**Overview of band gap and ionisation energy in films with (11-20) faces**

The values of band gap and ionisation energy shown here for 13 films with (11-20) faces come from PBE0@PBE calculations carried out in GPAW. The crystal structures were relaxed beforehand with PBEsol.

```
crystal           crystal structure                   film  band gap (eV)  ionisation energy (eV)
Si3Ge(11-20)                    R3m        5.8 Å, H-capped            2.8                   5.517
AlBAs2(11-20)                   R3m                  7.4 Å            2.0                   5.807
Ga2AsP(11-20)                  P3m1                  7.8 Å            2.9                   6.077
Cd2PI(11-20)                   P3m1                  8.7 Å            2.8                   6.086
MgGeN2(11-20)                  P3m1                  9.6 Å            2.8                   6.090
Zn2PI(11-20)                   P3m1                  8.1 Å            3.5                   6.311
Li2Ga2S3O(11-20)                  –  8 Å, O at the surface            4.2                   6.948
MgZn2SeS2(11-20)               P3m1                  5.9 Å            4.3                   7.068
Ga3AlN4(11-20)                 P3m1                  6.3 Å            4.0                   7.132
TaAgO3(11-20)                  R-3c                  5.5 Å            4.5                   7.133
LiInO2(11-20)                  R-3m                  6.4 Å            3.8                   7.220
NaTaO3(11-20)                   R3c                  8.2 Å            5.4                   8.102
LiNbO3(11-20)                   R3c                  7.7 Å            5.5                   8.708
```

- A higher ionisation energy tends to go with a larger band gap, although not in every case.
- One exception is LiInO2(11-20) against MgZn2SeS2(11-20): LiInO2(11-20) has the higher ionisation energy (7.220 eV against 7.068 eV), yet its band gap is smaller, at 3.8 eV compared with 4.3 eV.
- Likewise, MgGeN2(11-20) and Ga2AsP(11-20) do not follow the trend. The ionisation energy of MgGeN2(11-20) is higher, at 6.090 eV against 6.077 eV for Ga2AsP(11-20), yet the band gap of MgGeN2(11-20), 2.8 eV, is smaller than that of Ga2AsP(11-20), 2.9 eV.